**Crystals that contain arsenic, with density of states near the Fermi level and formation energy**

Given below are density of states near the Fermi level and formation energy of 11 crystals that contain arsenic, as calculated with PBEsol using CP2K.

```
crystal             DOS within 0.2 eV of the Fermi level (states/eV per atom)  formation energy (eV/atom)
Ru2AsS (Pmm2)                                                             0.6                     −0.0090
CaCo2As2 (I4/mmm)                                                         0.5                     −0.5291
SbAs (P4/mmm)                                                             0.5                      0.1840
Mo5As4 (I4/m)                                                             0.5                     −0.2309
TaAs (NiAs type)                                                          0.3                     −0.4771
ZrAuSiAs (P4/nmm)                                                         0.2                     −0.5656
NbSiAs (P4/nmm)                                                           0.2                     −0.6595
TaNbAsP (Imm2)                                                            0.2                     −0.8362
YScAs2 (P4/mmm)                                                           0.1                     −1.4497
AlIn3BiAs3 (R3m)                                                          0.1                     −0.0941
Sr2NbAsO6 (P4/mmm)                                                        0.1                     −2.4743
```

The formation energy ranges from −2.4743 eV/atom for Sr2NbAsO6 to 0.1840 eV/atom for SbAs. A higher formation energy mostly goes with a higher density of states near the Fermi level here.

Compare AlIn3BiAs3 (formation energy −0.0941 eV/atom, density of states near the Fermi level 0.1 states/eV per atom) with CaCo2As2 (formation energy −0.5291 eV/atom, density of states near the Fermi level 0.5 states/eV per atom). AlIn3BiAs3 has the higher formation energy, yet the lower density of states near the Fermi level. Averaged over the 3 crystals that contain niobium, the formation energy is −1.3233 eV/atom. Over the remaining crystals it is −0.3964 eV/atom.